Tabulated volume per atom and density of crystals of two elements

Calculations with PBE in VASP 6.6.1 provided the volume per atom and density of 8 crystals of two elements, which are listed in the table below.

| crystal | volume per atom (Å³) | density (g/cm³) |
|---|---|---|
| LiCl (Cm) | 17.08 | 2.1 |
| Mg4Se (I4/mmm) | 25.49 | 2.3 |
| Si3Br (I-4m2) | 25.91 | 2.6 |
| SiBr5 (P6/mmm) | 40.14 | 2.9 |
| AlO2 (P1) | 11.05 | 3.0 |
| TiB3 (I4/mmm) | 8.37 | 4.0 |
| CuSb5 (P-1) | 28.45 | 6.5 |
| Pb3O (Fm-3m) | 24.62 | 10.8 |

- The volume per atom ranges from 8.37 Å³ for TiB3 to 40.14 Å³ for SiBr5.
- Here the density varies without clear regard to the volume per atom.
- The density of a crystal equals its mean atomic mass divided by its volume per atom. With the mass in u and the volume in Å³, multiplying by 1.6605 gives the density in g/cm³.